Results for crystals that contain fluorine: formation energy and volume per atom

This memo collects calculated formation energy and volume per atom for 18 crystals that contain fluorine. The calculations were run with SevenNet-l3i5 in SevenNet.

| crystal | formation energy (eV/atom) | volume per atom (Å³) |
|---|---|---|
| Ag8OF3 (P-3m1) | -0.5524 | 15.512 |
| AgAuF4 (I4/mcm) | -1.1584 | 15.768 |
| PtF4 (Fdd2) | -1.2649 | 13.706 |
| Li2Au3F6 (C2/m) | -1.4176 | 14.284 |
| BiHF2 (P4/mmm) | -1.4335 | 21.645 |
| MgHF (P4/nmm) | -1.7619 | 9.586 |
| Cs2CdCl3F (I4mm) | -1.8577 | 33.200 |
| Mg2SnPF3 (P4/mmm) | -1.8823 | 17.855 |
| InBSeF4 (F-43m) | -1.9396 | 15.089 |
| NaHF2 (R-3m) | -2.2845 | 12.360 |
| Sc2Pb3O5F2 (I4/mmm) | -2.4045 | 15.599 |
| Sr2Ti2As2OF2 (I4/mmm) | -2.4110 | 18.060 |
| Ba3In2O5F2 (I4/mmm) | -2.5028 | 17.391 |
| KBiF4 (Cmmm) | -2.5933 | 21.226 |
| KBe2BO3F2 (R32) | -2.8713 | 12.434 |
| ZnBe2F6 (C222) | -2.9556 | 15.409 |
| NaMgF3 (Cmcm) | -3.2484 | 11.444 |
| BaCa2F6 (P-3m1) | -3.9110 | 16.101 |

The volume per atom ranges from 9.586 Å³ for MgHF to 33.200 Å³ for Cs2CdCl3F. The formation energy does not follow the volume per atom in any clear way across this set. Ag8OF3 and Sc2Pb3O5F2 have nearly the same volume per atom (15.512 Å³ and 15.599 Å³), yet their values of formation energy differ clearly: -0.5524 eV/atom and -2.4045 eV/atom.